Calculated formation energy, volume per atom and density of crystals of space group C2/m

I calculated the formation energy, volume per atom and density of 8 crystals of space group C2/m with MACE-MPA-0+D3(BJ), using MACE 0.3.16, and put the results in the table below. The mean atomic mass column comes straight from the chemical formula, not from the calculations. Whether all of these crystals can be made is not something these calculations show. Some of them exist only on paper.

| crystal | mean atomic mass (u) | formation energy (eV/atom) | volume per atom (Å³) | density (g/cm³) |
|---|---|---|---|---|
| PbSbS2Br | 94.6 | −0.6590 | 28.33 | 5.5 |
| Mg3Zn2Hg3S8 | 66.4 | −0.7863 | 20.05 | 5.5 |
| Cs2GeSe3 | 95.9 | −0.9432 | 37.51 | 4.2 |
| ZrHf2Se6 | 102.4 | −1.3703 | 24.11 | 7.1 |
| ZrHfS4 | 66.3 | −1.6688 | 21.79 | 5.1 |
| Na2CO3 | 17.7 | −1.9475 | 11.62 | 2.5 |
| Y2ScAg3O6 | 53.5 | −2.4088 | 15.73 | 5.7 |
| TiO2 | 26.6 | −3.2155 | 12.10 | 3.7 |

The volume per atom and the formation energy follow each other fairly well: a larger volume per atom mostly means a higher formation energy, with some exceptions. One case that doesn't fit is ZrHf2Se6 compared with Mg3Zn2Hg3S8. The volume per atom of ZrHf2Se6 is 24.11 Å³ and that of Mg3Zn2Hg3S8 is 20.05 Å³, but the formation energy of ZrHf2Se6 (−1.3703 eV/atom) is lower than the −0.7863 eV/atom of Mg3Zn2Hg3S8.